Table of effective electron mass, density and band gap for crystals of four elements

Here is a table of 19 crystals of four elements with their effective electron mass, density and band gap, all calculated with PBE in VASP. Keep in mind that volumes from PBE tend to be slightly larger than measured, which makes the densities slightly too low.

```
crystal               electron mass (mₑ)  density (g/cm³)  band gap (eV)
CsRbSiF6 (F-43m)                    0.54             3.44            6.9
Sc2HfSiO7 (Cm)                      2.25             4.62            4.4
Cs2Ca2Br3Cl3 (P-6m2)                0.51             3.04            4.4
CsNaPb2F6 (R3)                      0.74             5.49            3.8
LaLu2YO6 (P-3m1)                    0.43             7.12            3.2
Sc2ZrHfO7 (Cmc2_1)                  2.47             5.37            3.0
Li4SnS3O (Cmc2_1)                   0.53             2.71            1.7
ZnHgC2O6 (R-3)                      0.72             5.68            1.7
Cd2PbSe2S (Imm2)                    0.38             5.40            1.5
Mg6TeSe2S3 (P4/mmm)                 0.32             3.57            1.5
Al4GaAs4P (R3m)                     0.10             3.67            1.2
SrAl2SnO6 (P-3m1)                   0.38             4.75            1.1
MgZn2CdTe4 (Cm)                     0.09             4.99            1.1
MgZnCd2Se4 (Pc)                     0.10             4.76            1.0
Al2Ga2P3N (Cm)                      0.20             3.48            1.0
Zn5Te2Se2S (Cm)                     0.09             5.11            0.9
YScGa2N4 (R3m)                      0.32             5.96            0.7
AlGa7As5P3 (Cm)                     0.05             4.51            0.7
Al8Bi2Sb3As3 (Fmm2)                 0.06             4.50            0.5
```

Sc2ZrHfO7 has the largest effective electron mass, at 2.47 mₑ, while AlGa7As5P3 has the smallest, at 0.05 mₑ. Crystals with a larger band gap tend to have a larger effective electron mass as well, though this is a tendency rather than a strict rule.

The trend does not hold everywhere. MgZn2CdTe4 has a larger band gap than YScGa2N4 (1.1 eV vs. 0.7 eV), and still its effective electron mass (0.09 mₑ) is smaller than that of YScGa2N4 (0.32 mₑ). Another exception shows up when CsRbSiF6 is compared with Sc2ZrHfO7. The band gap of CsRbSiF6 is larger, 6.9 eV against 3.0 eV, yet its effective electron mass is smaller: 0.54 mₑ for CsRbSiF6 and 2.47 mₑ for Sc2ZrHfO7. Among the crystals, 3 contain scandium. Their average effective electron mass is 1.68 mₑ, against 0.33 mₑ for the rest of the table.